Calculations with PBE in VASP gave the band gap, effective hole mass and effective electron mass shown here. The table contains 6 crystals that contain zinc. Atomic positions and cells were relaxed beforehand with PBEsol. No calculation was needed for the mean atomic mass. The formula determines it.

```
crystal            band gap (eV)  mean atomic mass (u)  hole mass (mₑ)  electron mass (mₑ)
ZnCdC2O6 (R-3)             3.369                    30             1.7                 0.7
ZnCdSiO4 (Imma)            1.705                    39             1.0                 0.3
ZnCu2GeS4 (I-42m)          0.455                    49             0.3                 0.1
Zn8SeS7 (P3m1)             1.680                    52             0.4                 0.2
CdZnS2 (P3m1)              1.471                    60             0.4                 0.2
Zn3PbTe4 (P6_3mc)          0.357                   114             0.6                 0.2
```

A larger effective hole mass tends to go with a larger effective electron mass. The rule does not hold for every pair. Among these crystals, the effective electron mass is largest for ZnCdC2O6 (0.7 mₑ). It is smallest for ZnCu2GeS4 (0.1 mₑ). The 3 crystals that contain sulfur have a mean effective electron mass of 0.2 mₑ. The other crystals have a mean of 0.4 mₑ.

With PBE, calculated band gaps usually fall short of measured ones. These calculations do not tell whether each crystal can be made. A few of them have only been described on paper.